Computed density of states near the Fermi level and Fermi velocity of selected crystals of two elements

The density of states near the Fermi level and Fermi velocity shown for the following 18 crystals of two elements were obtained by calculation, with PBEsol as the method and PySCF 2.15.1 as the code. Before these calculations, all structures were relaxed with PBE. The column for mean atomic mass needs no calculation, since the formula determines it.

```
crystal	structure	DOS within 0.2 eV of the Fermi level (states/eV per atom)	mean Fermi velocity (×10⁵ m/s)	mean atomic mass (u)
TiOs	CsCl type	0.186	7.4	119.0
BaSb2	C2/m	0.272	5.3	127.0
SiC	WC type	0.288	10.9	20.0
CdAg2	Immm	0.297	13.1	109.4
HfN	zinc blende	0.305	7.8	96.2
Al2Ir	P4/mmm	0.306	8.8	82.1
PtSn2	fluorite	0.355	8.8	144.2
PdGe	zinc blende	0.474	9.0	89.5
NbW	CsCl type	0.624	7.8	138.4
TaW	CsCl type	0.731	6.8	182.4
Ni3Sn	Fm-3m	0.748	4.4	73.7
TaW	Cmmm	0.758	6.3	182.4
ScZn	CsCl type	0.948	3.5	55.2
ErZn	CsCl type	0.958	3.4	116.3
TiNi	P4/mmm	1.385	3.2	53.3
CoRh	CsCl type	1.394	3.1	80.9
TiCo	CsCl type	1.411	3.1	53.4
PrHg2	P6/mmm	3.436	0.9	180.7
```

The highest density of states near the Fermi level in the table belongs to PrHg2, at 3.436 states/eV per atom, and the lowest to TiOs, at 0.186 states/eV per atom. As a rule, the density of states near the Fermi level is lower where the Fermi velocity is higher, though the trend is not strict. For PdGe and BaSb2, the relation is reversed. The Fermi velocity of PdGe is higher (9.0 ×10⁵ m/s against 5.3 ×10⁵ m/s), but its density of states near the Fermi level is higher (0.474 states/eV per atom against 0.272 states/eV per atom).